Below are calculated values of mean nearest-neighbour distance, reflectance at 589 nm, band gap and formation energy for 15 crystals that contain aluminium. All calculations used r2SCAN in VASP 6.6.1.

| crystal | structure | mean nearest-neighbour distance (Å) | reflectance at 589 nm (%) | band gap (eV) | formation energy (eV/atom) |
|---|---|---|---|---|---|
| Al7InP8 | P-3m1 | 2.5099 | 47.3 | 0.00 | −0.3491 |
| Al3GaC3 | Pm | 1.9681 | 24.6 | 1.54 | −0.1043 |
| AlGaTeS2 | Imm2 | 2.3442 | 20.9 | 2.35 | −0.8729 |
| Sr2TaAlO6 | Fm-3m | 2.0882 | 12.6 | 4.11 | −3.4109 |
| TaAlPb2O6 | P4/mmm | 2.0865 | 19.4 | 1.86 | −2.4993 |
| La2AlInO6 | R-3 | 2.0332 | 13.0 | 4.90 | −3.2217 |
| Li2AlRh | F-43m | 2.5821 | 68.6 | 0.00 | −0.4878 |
| AlCuO2 | P6_3/mmc | 1.8755 | 18.1 | 2.26 | −2.3378 |
| AlGaTeS2 | Pmm2 | 2.3436 | 20.6 | 2.62 | −0.8727 |
| Al2Te3 | I4_1md | 2.6071 | 22.4 | 2.09 | −0.5407 |
| AlAgS2 | Amm2 | 2.3015 | 20.3 | 0.29 | −0.7461 |
| Al6As5N | P31m | 2.2226 | 27.8 | 1.28 | −0.6928 |
| TaNbAl2O8 | P2 | 1.8933 | 14.7 | 3.77 | −3.1904 |
| Lu5YAl2N2 | I4/mmm | 2.5078 | 53.7 | 0.00 | −1.0729 |
| Mn4Al5Co | P4/mmm | 2.5725 | 49.1 | 0.00 | −0.3666 |

- The extremes of reflectance at 589 nm are 68.6 % for Li2AlRh and 12.6 % for Sr2TaAlO6.
- Most crystals with a larger band gap show a lower reflectance at 589 nm.
- Compare AlGaTeS2 (Imm2) and TaAlPb2O6. The band gap is 2.35 eV for AlGaTeS2 (Imm2) and 1.86 eV for TaAlPb2O6, and the reflectance at 589 nm is 20.9 % for AlGaTeS2 (Imm2) and 19.4 % for TaAlPb2O6. The crystal with the larger band gap thus has the higher reflectance at 589 nm, against the tendency.
- Averaged over the 5 crystals that contain oxygen, the reflectance at 589 nm is 15.6 %. Over the remaining crystals it is 35.5 %.